### Overview of the density of states near the Fermi level and maximum atomic spin moment of single layers

This table gives the density of states near the Fermi level and maximum atomic spin moment of 9 single layers. All values were calculated with PBEsol using FLEUR. The crystal structures had been relaxed with PBE before these calculations.

| crystal | DOS within 0.2 eV of the Fermi level (states/eV per atom) | max. spin moment of an atom (μB) |
|---|---|---|
| FeCl2 | 0.840 | 3.54 |
| FeBr2 | 0.984 | 3.50 |
| FeI2 | 1.141 | 3.41 |
| VSbSe4 | 0.690 | 0.94 |
| ZrTiV2S8 | 0.533 | 0.90 |
| V2TeSeS2 | 0.566 | 0.65 |
| ReWMo2Te8 | 0.334 | 0.24 |
| ZrTiBi2Br2 | 0.653 | 0.00 |
| VWTe2S2 | 0.630 | 0.00 |

Of the crystals in the table, 3 contain iron. Their mean maximum atomic spin moment is 3.48 μB, while that of the others is 0.46 μB. Crystals with a larger maximum atomic spin moment tend to have a higher density of states near the Fermi level as well, although the trend is not without exceptions. This does not hold for ZrTiV2S8 and ZrTiBi2Br2. Although the maximum atomic spin moment of ZrTiV2S8 is larger (0.90 μB compared with 0.00 μB), its density of states near the Fermi level of 0.533 states/eV per atom is lower than the 0.653 states/eV per atom of ZrTiBi2Br2. A similar departure occurs for FeCl2 relative to FeI2: the maximum atomic spin moment is larger for FeCl2 (3.54 μB versus 3.41 μB), but the density of states near the Fermi level is lower for FeCl2 (0.840 states/eV per atom versus 1.141 states/eV per atom).